### Elastic constant C44 and linear thermal expansion coefficient at 300 K computed for a set of crystals of space group P3m1 that contain arsenic

Using PET-OMAD-S in UPET, we computed the elastic constant C44 and linear thermal expansion coefficient at 300 K of 12 crystals of space group P3m1 that contain arsenic. The table summarizes these results.

| crystal | C44 (GPa) | linear thermal expansion at 300 K (×10⁻⁶/K) |
|---|---|---|
| Al2GaAs2P | 33 | 3.95 |
| Al2SbAs | 26 | 3.95 |
| Ga2SbAs | 25 | 8.06 |
| Al2BAs3 | 38 | 4.45 |
| AlIn2As3 | 24 | 5.80 |
| Ga2BAs3 | 41 | 6.33 |
| Ga2AsP | 33 | 6.59 |
| Al4AsP3 | 33 | 2.45 |
| AlInSbAs | 22 | 5.99 |
| Al2InAsP2 | 30 | 3.43 |
| Ga3AsP2 | 38 | 5.02 |
| Al3As2P | 33 | 3.57 |

Knowing the linear thermal expansion coefficient at 300 K of a crystal here does not indicate its elastic constant C44 in any clear way. Among these crystals, the linear thermal expansion coefficient at 300 K is largest for Ga2SbAs (8.06 ×10⁻⁶/K). It is smallest for Al4AsP3 (2.45 ×10⁻⁶/K). The mean linear thermal expansion coefficient at 300 K is 4.20 ×10⁻⁶/K over the 8 crystals that contain aluminium. It is 6.50 ×10⁻⁶/K over the remaining crystals.